# Calculated elastic constant C13 and Young's modulus of crystals that contain nitrogen

For 10 crystals that contain nitrogen, the elastic constant C13 and Young's modulus were calculated with PET-OMAD-S using UPET. The results are given in the table.

```
crystal	structure	C13 (GPa)	Young's modulus (GPa)
InAg2IN2	I-4m2	61.69	68.11
Zn2Ge2N3Cl3	R3	29.86	91.46
MgSnN2	P3m1	65.22	153.70
La3Si2N3O4	I-4m2	123.74	155.71
GaAl3N4	I-42m	148.01	277.98
TiNb2CN2	P3m1	216.46	359.95
Hf3Si3N8	R-3m	126.01	364.16
TaWMoN3	P3m1	238.19	385.62
HfNbCN	P4/mmm	103.56	386.86
HfTi2Mo3N6	P3m1	214.62	437.49
```

HfTi2Mo3N6 has the highest Young's modulus of all entries, 437.49 GPa, while InAg2IN2 has the lowest Young's modulus, 68.11 GPa. With some exceptions, the crystals with a higher Young's modulus are also those with a higher elastic constant C13.

HfNbCN and GaAl3N4 do not follow this trend. HfNbCN has the higher Young's modulus (386.86 GPa against 277.98 GPa), but its elastic constant C13 is lower (103.56 GPa against 148.01 GPa). The mean Young's modulus is 396.17 GPa over the 3 entries that contain hafnium and 213.22 GPa over all other entries. For TaWMoN3 and HfNbCN, the Young's modulus differs only slightly (385.62 GPa against 386.86 GPa), whereas the elastic constant C13 differs considerably (238.19 GPa against 103.56 GPa).